# Results for films with (11-20) faces: mean nearest-neighbour distance and surface energy

The mean nearest-neighbour distance and surface energy of 10 films with (11-20) faces were computed with PET-MAD-S 1.6+D3(BJ). UPET was used for all runs, and the table shows the results.

\begin{tabular}{lrrrr}
\hline
crystal & crystal structure & film & mean nearest-neighbour distance (Å) & surface energy (J/m²) \\
\hline
ZnSiN2(11-20) & R3m & 4.6 Å & 1.7336 & 1.77 \\
CdSiN2(11-20) & R3m & 7.8 Å & 1.8150 & 0.70 \\
ScInCdO4(11-20) & R3m & 3.4 Å & 2.0428 & 1.11 \\
YAlN2(11-20) & R-3m & 8.0 Å & 2.0569 & 2.44 \\
InBSbP(11-20) & P3m1 & 5.9 Å & 2.1406 & 0.79 \\
ZnS(11-20) & wurtzite & 9.5 Å & 2.2789 & 0.66 \\
CdZnS2(11-20) & R3m & 5.9 Å & 2.3267 & 0.62 \\
CuAgBrCl(11-20) & P3m1 & 6.0 Å & 2.3695 & 0.17 \\
Al2SbP(11-20) & R3m & 8.2 Å & 2.4193 & 0.77 \\
Ga5SbAs4(11-20) & R3m & 4.1 Å & 2.4293 & 0.64 \\
\hline
\end{tabular}

- The mean nearest-neighbour distance and the surface energy tend to move in opposite directions. A larger mean nearest-neighbour distance usually comes with a lower surface energy.
- YAlN2(11-20) and CdSiN2(11-20) break the tendency. With 2.0569 Å, YAlN2(11-20) has a larger mean nearest-neighbour distance than CdSiN2(11-20), which has 1.8150 Å. Yet the surface energy of YAlN2(11-20), 2.44 J/m², is higher than that of CdSiN2(11-20), 0.70 J/m².
- Al2SbP(11-20) and ZnS(11-20) also break the trend. Al2SbP(11-20) has the larger mean nearest-neighbour distance (2.4193 Å against 2.2789 Å), but its surface energy is higher (0.77 J/m² against 0.66 J/m²).
- The mean nearest-neighbour distance ranges from 1.7336 Å for ZnSiN2(11-20) to 2.4293 Å for Ga5SbAs4(11-20).